The table below lists the ionisation energy, surface energy, mean nearest-neighbour distance and electron affinity of 8 films with (010) faces, calculated at the LDA level with the unnamed plane-wave code.

\begin{tabular}{lrrrrrr}
\hline
crystal & crystal structure & film & ionisation energy (eV) & surface energy (J/m²) & mean nearest-neighbour distance (Å) & electron affinity (eV) \\
\hline
La2YScO6(010) & Cm & 3.7 Å & 4.8 & 0.98 & 2.09 & 1.70 \\
La3LuO6(010) & Cm & 3.8 Å & 4.4 & 1.01 & 2.18 & 1.69 \\
YSc2In2N5(010) & Imm2 & 4.6 Å & 4.2 & 1.10 & 2.21 & 3.12 \\
Cu2SnS3(010) & Cc & 16.9 Å & 5.0 & 0.63 & 2.26 & 5.02 \\
Cd2HgSeS2(010) & Cm & 4.1 Å & 5.8 & 0.37 & 2.44 & 4.23 \\
Ga2In3As2P3(010) & Imm2 & 6.1 Å & 5.1 & 0.83 & 2.45 & 5.08 \\
Zn2CdHg2Te5(010) & Cm & 8.8 Å & 5.2 & 0.32 & 2.63 & 4.08 \\
ZnHg2Te3(010) & Imm2 & 6.7 Å & 5.1 & 0.29 & 2.65 & 4.14 \\
\hline
\end{tabular}

At the top of the range for mean nearest-neighbour distance is ZnHg2Te3(010), with 2.65 Å. At the bottom is La2YScO6(010), with 2.09 Å. The data suggest that the mean nearest-neighbour distance is generally smaller for crystals with a higher surface energy. Compare YSc2In2N5(010) with La2YScO6(010): surface energy 1.10 J/m² against 0.98 J/m², mean nearest-neighbour distance 2.21 Å against 2.09 Å. Here the higher surface energy comes with a larger mean nearest-neighbour distance, contrary to the tendency.